Table of crystals of space group R3m with effective electron mass, band gap and effective hole mass

For 7 crystals of space group R3m I calculated the effective electron mass, band gap and effective hole mass with PW91, using SIESTA, and collected the results in the table below. The crystal structures were relaxed beforehand with PBEsol, not with the method used for these values. Unlike the other columns, the mean atomic mass is simply worked out from the formula.

| crystal | electron mass (mₑ) | band gap (eV) | mean atomic mass (u) | hole mass (mₑ) |
|---|---|---|---|---|
| CsLiTaNbO6 | 1.03 | 2.67 | 51 | 1.7 |
| Si4GeC5 | 0.38 | 1.95 | 25 | 0.6 |
| SiGe4SnN8 | 0.51 | 1.54 | 39 | 0.7 |
| AlInP2 | 0.32 | 1.38 | 51 | 0.3 |
| Si4SnC5 | 0.40 | 1.04 | 29 | 0.6 |
| Sc2AlInN4 | 0.44 | 0.96 | 36 | 0.6 |
| Cd4HgTe5 | 0.04 | 0.44 | 129 | 0.1 |

Effective hole mass and effective electron mass broadly move in the same direction in this set: a larger effective hole mass tends to come with a larger effective electron mass. In this set, CsLiTaNbO6 has the largest effective hole mass, 1.7 mₑ, and Cd4HgTe5 the smallest, 0.1 mₑ.